## Nickel-doped crystals: maximum atomic spin moment and change in volume per atom

The table covers 10 nickel-doped crystals. Its columns give the maximum atomic spin moment and change in volume per atom, as calculated with PBEsol in Quantum ESPRESSO.

| crystal | crystal structure | defect | max. spin moment of an atom (μB) | change in volume (%) |
|---|---|---|---|---|
| CrF3 | R-3c | Ni-doped, cell of 32 atoms | 2.31 | -0.1 |
| Fe5Co3 | Im-3m | Ni-doped, cell of 32 atoms | 2.70 | 0.1 |
| Co2Cu | P-3m1 | Ni-doped, cell of 27 atoms | 1.68 | 0.1 |
| Rh2O3 | R-3c | Ni-doped, cell of 40 atoms | 0.98 | -0.8 |
| TiCrN2 | P4/mmm | Ni-doped, cell of 32 atoms | 2.00 | 0.1 |
| CuPd | CsCl type | Ni-doped, cell of 32 atoms | 0.91 | -0.2 |
| Al7Co | P-6m2 | Ni-doped, cell of 32 atoms | 0.00 | 0.2 |
| NaCrS2 | R-3m | Ni-doped, cell of 28 atoms | 2.65 | -0.9 |
| FeCo | R-3m | Ni-doped, cell of 32 atoms | 2.46 | -0.3 |
| Cu2O | Pn-3m | Ni-doped, cell of 24 atoms | 0.42 | -1.1 |

Among these crystals, the change in volume per atom is largest for Ni-doped Al7Co and smallest for Ni-doped Cu2O. The values are 0.2 % and -1.1 %. No clear link between the change in volume per atom and the maximum atomic spin moment appears in these data. The 4 crystals that contain cobalt have a mean change in volume per atom of 0.0 %. The others have a mean of -0.5 %.